Crystals that contain oxygen: band gaps

We consider here 10 crystals that contain oxygen, whose band gaps were computed with TPSS in VASP and are listed in the table that follows. The crystal structures had previously been relaxed with r2SCAN. The column giving the mean atomic mass is derived from the formula, not from the calculations.

```
crystal       structure  mean atomic mass (u)  band gap (eV)
Re3MoO12         P4/mmm                    53          0.000
Zr2CO          P6_3/mmc                    53          0.000
KZr2AlO6          Fm-3m                    34          0.000
ReWMoO9            P3m1                    51          0.000
Hf2TiVO8           Imm2                    49          0.000
SrZrO2              R3m                    53          0.364
HfTiPb2O6        P4/mmm                    74          1.698
La3Y3TaNbO14         P1                    54          3.288
LaYAl2O6           Imm2                    38          4.187
AlPO4              P2_1                    20          6.080
```

Consider SrZrO2 and La3Y3TaNbO14. Their mean atomic masses are nearly equal, 53 u against 54 u, whereas their band gaps, 0.364 eV against 3.288 eV, are not. The band gap does not appear to follow the mean atomic mass in any consistent way here.